### Crystals that contain selenium: calculated band gaps

I calculated band gaps for 9 crystals that contain selenium with PBE0, using the unnamed plane-wave code. The results are collected in the table below. I took the crystal structures from a previous relaxation with PBE+D3(BJ). The column with the mean atomic mass comes from the formulas, not from the calculations.

```
crystal            band gap (eV)  mean atomic mass (u)
SnSeS (P2/m)               2.066                    77
In2SeS (P-3m1)             2.003                    85
W2SeS3 (Cm)                2.018                    90
In4Se3S (R3m)              1.618                    91
WMo3Se8 (P-6m2)            1.853                    92
AlIn3TeSe3 (P3m1)          1.968                    92
WMoSe4 (P-3m1)             1.859                    99
ZrPtSe4 (P2/m)             0.967                   100
W2Te3Se (P3m1)             1.653                   138
```

The largest band gap in the table belongs to SnSeS (2.066 eV), the smallest to ZrPtSe4 (0.967 eV). On the whole, a larger band gap goes with a lower mean atomic mass in this table. An exception is WMoSe4: its band gap (1.859 eV) is larger than that of In4Se3S (1.618 eV), yet its mean atomic mass (99 u) is higher than that of In4Se3S (91 u).